This table holds the calculated mean nearest-neighbour distance, effective electron mass and band gap of 15 crystals of three elements. The calculations were done in VASP 6.6.1 at the PBEsol level.

| crystal | mean nearest-neighbour distance (Å) | electron mass (mₑ) | band gap (eV) |
|---|---|---|---|
| LaIO (P4/nmm) | 2.73 | 0.75 | 3.217 |
| Si3SnO8 (P3) | 1.64 | 0.75 | 3.408 |
| Li8PbO6 (R-3) | 1.93 | 0.66 | 2.545 |
| Tl2TeO3 (C2/m) | 2.14 | 0.53 | 2.152 |
| GeSnC14 (P-4m2) | 1.67 | 0.41 | 1.550 |
| NaBC (P6_3/mmc) | 1.96 | 0.40 | 0.806 |
| AlCuS2 (R-3m) | 2.19 | 0.38 | 1.341 |
| Mg4CdO5 (I-4m2) | 2.00 | 0.34 | 1.810 |
| Be5HgTe6 (Cm) | 2.45 | 0.34 | 1.565 |
| MgGeO3 (R-3c) | 1.79 | 0.31 | 2.505 |
| CaGeS2 (R-3m) | 2.75 | 0.28 | 1.505 |
| HfGe5N8 (I-4) | 1.86 | 0.22 | 1.470 |
| TaAu3S4 (P-43m) | 2.40 | 0.22 | 0.439 |
| Al7Sb6As (R3m) | 2.62 | 0.12 | 0.403 |
| Al5In3As8 (P3m1) | 2.50 | 0.06 | 0.559 |

The band gap is largest for Si3SnO8 (3.408 eV) and smallest for Al7Sb6As (0.403 eV). On the whole, a larger effective electron mass tends to come with a larger band gap. An exception: GeSnC14 has an effective electron mass of 0.41 mₑ and MgGeO3 one of 0.31 mₑ, so the effective electron mass of GeSnC14 is larger. Even so, the band gap of GeSnC14 (1.550 eV) is smaller than that of MgGeO3 (2.505 eV). If you take only the 6 crystals that contain oxygen, the mean band gap is 2.606 eV, compared with 1.071 eV for the rest.